For 11 crystals of space group P2/m, the shear modulus, bulk modulus and minimum optical phonon frequency given here were computed with PET-OMAD-S, using UPET. Mean atomic masses are listed for reference. They follow from the formulas rather than from the calculations.

| crystal | mean atomic mass (u) | shear modulus (GPa) | bulk modulus (GPa) | min. optical phonon at Γ (cm⁻¹) |
|---|---|---|---|---|
| ZrW3O8 | 64.2 | 106.98 | 258.0 | 83 |
| ScAl2GaN4 | 28.1 | 153.81 | 212.8 | 155 |
| Y2AlInN4 | 47.0 | 84.76 | 180.1 | -48 |
| BaCaMg4As4 | 57.4 | 32.47 | 47.8 | 82 |
| In4Cu3Au | 105.9 | 13.25 | 80.4 | 34 |
| NbW3Si8 | 72.4 | 153.82 | 200.7 | 136 |
| YAlGa2N4 | 38.9 | 99.13 | 187.4 | -37 |
| TaW3Si8 | 79.8 | 156.35 | 204.8 | 134 |
| TaW3O8 | 71.7 | 126.53 | 280.4 | 89 |
| Nb3Ag | 96.6 | 42.10 | 149.4 | 70 |
| VW3Si8 | 68.9 | 161.62 | 205.9 | 136 |

Sorting the table by shear modulus shows the minimum optical phonon frequency changing in the same direction in most cases, if not in all. Compare YAlGa2N4 with BaCaMg4As4. The former has the higher shear modulus, 99.13 GPa against 32.47 GPa, but its minimum optical phonon frequency is lower, -37 cm⁻¹ against 82 cm⁻¹. The 3 crystals that contain silicon have a mean minimum optical phonon frequency of 135 cm⁻¹, while the remaining ones average 54 cm⁻¹. At 155 cm⁻¹, the minimum optical phonon frequency of ScAl2GaN4 is the highest listed, whereas that of Y2AlInN4, at -48 cm⁻¹, is the lowest. Where the table gives a negative phonon frequency, that frequency is in fact imaginary, so the crystal is not stable in the structure shown.